Point defects in crystals that contain calcium: gap between filled and empty levels and maximum shift of a host atom

The table below holds the gap between filled and empty levels and maximum shift of a host atom for 11 point defects in crystals that contain calcium. All values are computed with PBEsol in GPAW.

\begin{tabular}{lrrrr}
\hline
crystal & crystal structure & defect & gap between filled and empty levels (eV) & max. shift of a host atom (Å) \\
\hline
CaH2 & Pnma & He interstitial, cell of 25 atoms & 2.744 & 0.220 \\
CaMg3H8 & Immm & Mg vacancy (site 2 of 2), cell of 23 atoms & 1.698 & 0.819 \\
CaBr2 & P4\_2/mnm & Br vacancy, cell of 23 atoms & 0.494 & 0.125 \\
CsCaH3 & cubic perovskite & H vacancy, cell of 39 atoms & 0.227 & 0.043 \\
CaS & rock salt & S vacancy, cell of 31 atoms & 0.114 & 0.006 \\
CaGe2 & R-3m & Ca interstitial, cell of 25 atoms & 0.000 & 0.316 \\
CaGa2S4 & Cccm & Ca vacancy, cell of 27 atoms & 0.000 & 0.092 \\
CaSeO4 & I4\_1/a & Ca vacancy, cell of 23 atoms & 0.000 & 0.168 \\
CaSe & rock salt & Ca vacancy, cell of 31 atoms & 0.000 & 0.053 \\
Ca3AsCl3 & Pm-3m & Cl interstitial, cell of 29 atoms & 0.000 & 0.793 \\
CaF2 & fluorite & F interstitial, cell of 25 atoms & 0.000 & 0.083 \\
\hline
\end{tabular}

Across this table, the maximum shift of a host atom shows no clear dependence on the gap between filled and empty levels.